# Computed mean nearest-neighbour distance and Fermi velocity of crystals that contain sulfur

Using SIESTA with AM05, I obtained mean nearest-neighbour distance and Fermi velocity for 15 crystals that contain sulfur. These are listed in the table.

```
crystal,structure,mean nearest-neighbour distance (Å),mean Fermi velocity (×10⁵ m/s)
Pt2SeS,P4/mmm,2.5614,10.749
YS,rock salt,2.7325,9.205
In2TeS,P4/mmm,2.9732,8.861
Al2TeS,P4/mmm,2.7618,8.563
LaS,rock salt,2.9183,7.222
GeS,WC type,2.7155,7.066
SnS,WC type,2.9079,6.871
LiInS,P4/mmm,2.5474,6.313
HgS,rock salt,2.7332,5.258
Cu2SeS,P-6m2,2.4897,4.658
CuBiS2,R3m,2.4127,4.029
CdCuS2,P3m1,2.3336,3.545
MnZnSeS,R3m,2.5577,2.772
CoPdSO,R3m,2.0221,2.468
TiS,WC type,2.4541,2.168
```

As a rule, the mean nearest-neighbour distance is larger where the Fermi velocity is higher, though not in every case. An exception is Pt2SeS: its Fermi velocity (10.749 ×10⁵ m/s) is higher than that of SnS (6.871 ×10⁵ m/s), yet its mean nearest-neighbour distance (2.5614 Å) is smaller than that of SnS (2.9079 Å). Among the entries, 3 crystals contain copper. Their mean Fermi velocity comes to 4.077 ×10⁵ m/s, while the remaining crystals give 6.460 ×10⁵ m/s. The largest value of Fermi velocity in this set, 10.749 ×10⁵ m/s, is that of Pt2SeS. The smallest, 2.168 ×10⁵ m/s, is that of TiS.